Table of refractive index and volume per atom: crystals of space group R3m

The table gives refractive index and volume per atom for 8 crystals of space group R3m, calculated with r2SCAN in the unnamed plane-wave code.

| crystal | long-wavelength refractive index | volume per atom (Å³) |
|---|---|---|
| ZnBeSe2 | 2.440 | 20.0 |
| TaCu3Se3S | 2.531 | 22.2 |
| Na3TaSe3S | 1.546 | 44.1 |
| YSc2AlN4 | 2.927 | 11.4 |
| LiCSN | 1.572 | 20.4 |
| YSc3InN5 | 2.984 | 12.3 |
| Zn3CdSe2S2 | 2.439 | 22.5 |
| Na3SbSe3S | 2.229 | 25.8 |

At the ends of the volume per atom range stand YSc2AlN4, with 11.4 Å³, and Na3TaSe3S, with 44.1 Å³. Crystals with a higher refractive index mostly have a smaller volume per atom. An exception is Zn3CdSe2S2. Its refractive index, 2.439, is higher than that of LiCSN, 1.572, but its volume per atom, 22.5 Å³, is larger than the 20.4 Å³ of LiCSN. For the 5 crystals that contain sulfur, the volume per atom averages 27.0 Å³. The remaining crystals average 14.6 Å³. Na3TaSe3S and LiCSN match in refractive index (1.546 against 1.572) but not in volume per atom (44.1 Å³ against 20.4 Å³).